Using VASP 6.6.1 with PBE, we obtained the density and volume per atom of 10 crystals of space group P4_2/mmc, listed in the table below. The mean atomic mass column is computed from the chemical formula alone.

| crystal | mean atomic mass (u) | density (g/cm³) | volume per atom (Å³) |
|---|---|---|---|
| SrAgN | 70 | 5.7 | 20.2 |
| MoH | 48 | 8.4 | 9.5 |
| PdSe | 93 | 6.8 | 22.7 |
| AgSbTe2 | 121 | 7.1 | 28.5 |
| NaAgPdH4 | 34 | 4.9 | 11.8 |
| NiS | 45 | 4.7 | 16.0 |
| SnH | 60 | 5.8 | 17.2 |
| ScAuGe | 105 | 8.0 | 21.6 |
| GaCuSi | 54 | 5.4 | 16.4 |
| TiH | 24 | 4.1 | 10.0 |

The volume per atom spans from 9.5 Å³ for MoH to 28.5 Å³ for AgSbTe2. As the mean atomic mass grows, the volume per atom tends to grow with it, though not in every case. Compare MoH and NaAgPdH4: the mean atomic mass is 48 u for MoH and 34 u for NaAgPdH4, while the volume per atom is 9.5 Å³ and 11.8 Å³. Against the tendency, the volume per atom of MoH is smaller.

Densities from PBE are usually slightly too low, as the volumes it gives are slightly larger than measured.